Calculated density, maximum zone-centre phonon frequency without LO shift, minimum optical phonon frequency and volume per atom for a set of crystals that contain antimony

The table lists density, maximum zone-centre phonon frequency without LO shift, minimum optical phonon frequency and volume per atom for 13 crystals that contain antimony, calculated at the PBE level with GPAW.

```
crystal               density (g/cm³)  max. phonon at Γ, no LO shift (cm⁻¹)  min. optical phonon at Γ (cm⁻¹)  volume per atom (Å³)
BaSb2 (Pa-3)                     4.50                                   199                            -27.2                  46.9
Ba2AgSb (Heusler)                5.71                                    87                             56.0                  36.7
K2LiSb (Cmcm)                    2.38                                   440                             57.8                  36.1
AlGaIn2Sb4 (Pmm2)                5.12                                   284                             41.6                  32.9
Ga2InSb3 (Imm2)                  5.38                                   204                             45.1                  31.9
Ga3InSb2As2 (Cmm2)               5.26                                   225                             50.5                  28.3
Al4Sb3P (P-43m)                  3.81                                   353                             70.6                  27.5
AlGaSbAs (Pmm2)                  4.55                                   332                             67.8                  26.8
Ga3SbAs2 (I-4m2)                 5.13                                   243                             57.0                  25.9
AlGaSbP (P3m1)                   4.12                                   365                             64.2                  25.2
Al4SbAs2P (Pm)                   3.50                                   391                             69.5                  24.3
VFeSb (half-Heusler)             7.80                                   274                            213.4                  16.2
Ni2SbAs (P-6m2)                  8.11                                   272                            111.9                  16.1
```

Where the volume per atom is larger, the minimum optical phonon frequency is usually lower. Counter to this, the minimum optical phonon frequency of K2LiSb (57.8 cm⁻¹) is higher than that of Ga3InSb2As2 (50.5 cm⁻¹), although K2LiSb has the larger volume per atom (36.1 Å³ against 28.3 Å³). Phonon frequencies listed as negative are imaginary, so the structure in this form is not dynamically stable.